For 12 crystals of space group I4_1md, the table gives the volume per atom and longitudinal speed of sound as we calculate them with PBEsol, using Quantum ESPRESSO.

| crystal | volume per atom (Å³) | longitudinal speed of sound (km/s) |
|---|---|---|
| LaAlGe | 22.8 | 5.08 |
| TaAs | 17.1 | 5.17 |
| LaAlSi | 22.2 | 5.83 |
| TaP | 15.4 | 5.88 |
| NbAs | 17.2 | 6.08 |
| MgZnF4 | 11.3 | 6.30 |
| HfGeO4 | 11.0 | 6.64 |
| GeSnO4 | 10.8 | 7.08 |
| NbP | 15.5 | 7.26 |
| NbN | 10.7 | 8.98 |
| RuSiO4 | 9.1 | 9.12 |
| SiGeO4 | 8.6 | 9.47 |

The longitudinal speed of sound is highest for SiGeO4, at 9.47 km/s, and lowest for LaAlGe, at 5.08 km/s. The volume per atom tends to fall as the longitudinal speed of sound rises: where the longitudinal speed of sound is higher, the volume per atom is mostly smaller. NbP and MgZnF4 go against this tendency: NbP has the higher longitudinal speed of sound (7.26 km/s against 6.30 km/s), yet its volume per atom is larger, 15.5 Å³ against 11.3 Å³. The 4 crystals that contain oxygen have a mean longitudinal speed of sound of 8.08 km/s, the others one of 6.32 km/s.